I ran PBE calculations in CP2K 2026.2 for 9 crystals that contain silicon, and the table collects the resulting formation energies. Unlike the other columns, the mean atomic mass does not depend on the calculations. It is given by the formula.

\begin{tabular}{lrrr}
\hline
crystal & structure & formation energy (eV/atom) & mean atomic mass (u) \\
\hline
Ti3SiB2 & P6\_3/mmc & -0.445 & 32 \\
Si12Sn3C & P3m1 & 0.229 & 44 \\
Si3Ge2 & C2/m & 0.014 & 46 \\
Ni3IrSi8 & P4/mmm & -0.378 & 49 \\
Si6Ge9Sn & P3m1 & 0.064 & 59 \\
Ni5Pt3Si7Ge & Pm & -0.511 & 72 \\
Rh2SiGe & Pmn2\_1 & -0.553 & 77 \\
CaZrIr6Si4 & P6/mmm & -0.697 & 116 \\
Hf3Pt2Si3 & Cmcm & -1.029 & 126 \\
\hline
\end{tabular}

The formation energy is highest for Si12Sn3C, with 0.229 eV/atom, and lowest for Hf3Pt2Si3, with −1.029 eV/atom. In most cases, a crystal whose formation energy is higher has a mean atomic mass that is lower. The trend does not hold everywhere. Si6Ge9Sn has a higher formation energy than Ti3SiB2 (0.064 eV/atom vs. −0.445 eV/atom), and still its mean atomic mass (59 u) is higher than that of Ti3SiB2 (32 u).